Results for crystals of space group Immm: volume per atom and density

Using UPET 0.3.1 at the PET-OMAD-S level, I obtained the volume per atom and density of 9 crystals of space group Immm, as listed below. The column of mean atomic mass needs no calculation, since the formula determines it.

| crystal | volume per atom (Å³) | density (g/cm³) | mean atomic mass (u) |
|---|---|---|---|
| AlSb | 22.4 | 5.52 | 74 |
| MgHg2Se3 | 22.1 | 8.28 | 110 |
| MgCd2Se3 | 21.7 | 6.19 | 81 |
| MgZn2Se3 | 19.0 | 5.71 | 65 |
| Li9Bi2Sb | 17.9 | 4.65 | 50 |
| Zr3CN2 | 12.1 | 7.18 | 52 |
| Ta2NbWO8 | 11.5 | 9.23 | 64 |
| LiC | 11.4 | 1.38 | 9 |
| Zr2TiN3 | 11.0 | 6.84 | 45 |

Among these crystals, the volume per atom of AlSb is largest, at 22.4 Å³, while that of Zr2TiN3 is smallest, at 11.0 Å³. In most cases, the crystal with the higher mean atomic mass also has the larger volume per atom.

One counterexample is Ta2NbWO8 compared with Li9Bi2Sb. Its mean atomic mass is higher (64 u versus 50 u), while its volume per atom is smaller (11.5 Å³ versus 17.9 Å³). I find a steady rise in the volume per atom as one element is replaced by the next heavier one in its group: MgZn2Se3 19.0 Å³, MgCd2Se3 21.7 Å³, MgHg2Se3 22.1 Å³.